Calculated values of transverse speed of sound, density of states near the Fermi level and lattice parameter a for 13 crystals of the CsCl type are collected in the table. All calculations used rev-vdW-DF2 and were run in CP2K 2026.2.

| crystal | transverse speed of sound (km/s) | DOS within 0.2 eV of the Fermi level (states/eV per atom) | a (Å) |
|---|---|---|---|
| LaZn | 2.0 | 1.024 | 3.761 |
| YZn | 2.4 | 1.151 | 3.559 |
| ScCd | 2.3 | 1.081 | 3.520 |
| LuZn | 2.0 | 0.872 | 3.462 |
| ScAg | 2.2 | 0.822 | 3.413 |
| ScZn | 3.0 | 0.992 | 3.333 |
| ZrZn | 2.6 | 0.291 | 3.324 |
| ScCu | 2.8 | 0.681 | 3.236 |
| HfRu | 2.7 | 0.231 | 3.231 |
| TiOs | 3.2 | 0.215 | 3.082 |
| GaRu | 3.0 | 0.963 | 3.028 |
| AlRu | 3.7 | 0.812 | 3.004 |
| OsSi | 3.0 | 0.151 | 2.956 |

- The transverse speed of sound decreases steadily down the group in ScZn 3.0 km/s, YZn 2.4 km/s, LaZn 2.0 km/s.
- Ordered by lattice parameter a, the crystals fall roughly into the reverse order of transverse speed of sound.
- Compared with HfRu, ScZn has a larger lattice parameter a (3.333 Å against 3.231 Å) but a higher transverse speed of sound (3.0 km/s against 2.7 km/s), contrary to the trend.
- GaRu and AlRu are almost alike in lattice parameter a, at 3.028 Å and 3.004 Å, while their values of transverse speed of sound, 3.0 km/s and 3.7 km/s, are well apart.